Band gaps of crystals of space group P6_3mc

The band gaps shown here were calculated for 12 crystals of space group P6_3mc with VASP at the LDA level. Structure relaxation had been done beforehand with r2SCAN. The mean atomic mass needs no calculation, since it follows from each formula.

```
crystal  band gap (eV)  mean atomic mass (u)
Ca2SiO4            3.1                  24.6
TiSiO4             4.0                  23.3
SnSiO4             3.0                  35.1
CaGaAsO            1.5                  50.2
ZnPbSeS            0.5                  95.9
CrN                0.0                  33.0
Zn4S3O             1.3                  46.7
Ga3InN4            1.2                  47.5
SiC                1.9                  20.0
CdS                0.9                  72.2
WMo3N4             0.0                  66.0
CaInAsO            0.7                  61.5
```

A mean band gap of 3.0 eV holds for the 4 crystals that contain silicon. The rest average 0.8 eV. For most crystals, the larger the band gap, the lower the mean atomic mass. CaGaAsO and CrN go against this. CaGaAsO has the larger band gap (1.5 eV against 0.0 eV), yet its mean atomic mass, 50.2 u, is higher than that of CrN, 33.0 u.